**Band gaps of crystals of space group P-3m1 that contain oxygen**

Below are the band gaps of 21 crystals of space group P-3m1 that contain oxygen. The calculations used r2SCAN as implemented in GPAW 26.7.0. Structure relaxation was done separately, with PBE, before these runs. The column for mean atomic mass comes from the formula, not from the calculations.

| crystal | band gap (eV) | mean atomic mass (u) |
|---|---|---|
| Ga3InCu4O8 | 0.752 | 44 |
| NaLiNi4O6 | 0.000 | 30 |
| NaLiTi4O6 | 0.000 | 26 |
| HfAl2PbO6 | 1.523 | 54 |
| TiAl2PbO6 | 0.000 | 41 |
| AlGa2InO6 | 2.562 | 38 |
| K3NaCr2O8 | 3.193 | 27 |
| Mg2ZnO3 | 3.641 | 27 |
| ScGa3Cu4O8 | 1.056 | 40 |
| La2YScO6 | 2.232 | 51 |
| NaLiFe4O6 | 0.000 | 29 |
| La2O3 | 4.236 | 65 |
| Y2O3 | 4.657 | 45 |
| AlGaCu2O4 | 1.505 | 36 |
| K3Cr2AgO8 | 2.442 | 33 |
| NaLiTa2O4 | 1.924 | 57 |
| Sc2GaInO6 | 2.513 | 37 |
| K3Cr2CuO8 | 1.199 | 29 |
| YSc2BiO6 | 1.732 | 48 |
| Li2GaInO4 | 2.477 | 33 |
| YScAl2O6 | 4.546 | 28 |

Similar band gaps do not guarantee similar mean atomic masses: HfAl2PbO6 has 1.523 eV and 54 u, AlGaCu2O4 has 1.505 eV and 36 u. Knowing the band gap of a crystal in this table tells little about its mean atomic mass. The 4 crystals that contain yttrium have a mean band gap of 3.292 eV, the others a mean of 1.707 eV.